Mean nearest-neighbour distance and maximum zone-centre phonon frequency without LO shift of crystals of space group P-4m2

PBE calculations in VASP 6.6.1 gave the mean nearest-neighbour distance and maximum zone-centre phonon frequency without LO shift listed here for 9 crystals of space group P-4m2.

```
crystal     mean nearest-neighbour distance (Å)  max. phonon at Γ, no LO shift (cm⁻¹)
AlBN2                                      1.70                                926.85
GeSnO4                                     1.94                                740.07
Hf3NbO8                                    2.06                                661.29
Zr3HfO8                                    2.08                                634.98
Li2ZnCdP2                                  2.55                                363.83
Na2LiInP2                                  2.73                                359.93
GaIn3As2P2                                 2.56                                306.34
Hg2SeS                                     2.64                                209.13
GaSbAs2                                    2.60                                203.29
```

Where the mean nearest-neighbour distance is larger, the maximum zone-centre phonon frequency without LO shift is usually lower. Na2LiInP2 and GaSbAs2 are an exception. With 2.73 Å against 2.60 Å, Na2LiInP2 has the larger mean nearest-neighbour distance, yet its maximum zone-centre phonon frequency without LO shift of 359.93 cm⁻¹ is higher than the 203.29 cm⁻¹ of GaSbAs2. Na2LiInP2 has the largest mean nearest-neighbour distance in the table, 2.73 Å, and AlBN2 the smallest mean nearest-neighbour distance, 1.70 Å.